What follows are calculated mean nearest-neighbour distance, density and birefringence for 8 crystals that contain scandium. I did the calculations in the unnamed code at the r2SCAN+D3(BJ)-ATM level.

```
crystal,structure,mean nearest-neighbour distance (Å),density (g/cm³),"birefringence, extraordinary less ordinary index"
ScAuO2,P6_3/mmc,2.06,8.30,-0.28
LiScO2,P6_3/mmc,1.85,2.82,-0.27
CuScO2,P6_3/mmc,1.89,4.62,-0.19
YScV2O8,I-4,1.81,4.56,-0.13
Ba2ScTaO6,Fm-3m,2.19,7.14,0.00
BaCaScTaO6,F-43m,2.17,6.22,0.00
Sr2ScNbO6,Fm-3m,2.16,5.16,0.00
Ca2ScTaO6,Fm-3m,2.14,5.24,0.00
```

There is a loose tendency for crystals with a larger mean nearest-neighbour distance to have a higher birefringence too. An exception I noticed is ScAuO2: its mean nearest-neighbour distance of 2.06 Å is above the 1.81 Å of YScV2O8, but its birefringence, -0.28, is lower than the -0.13 I get for YScV2O8.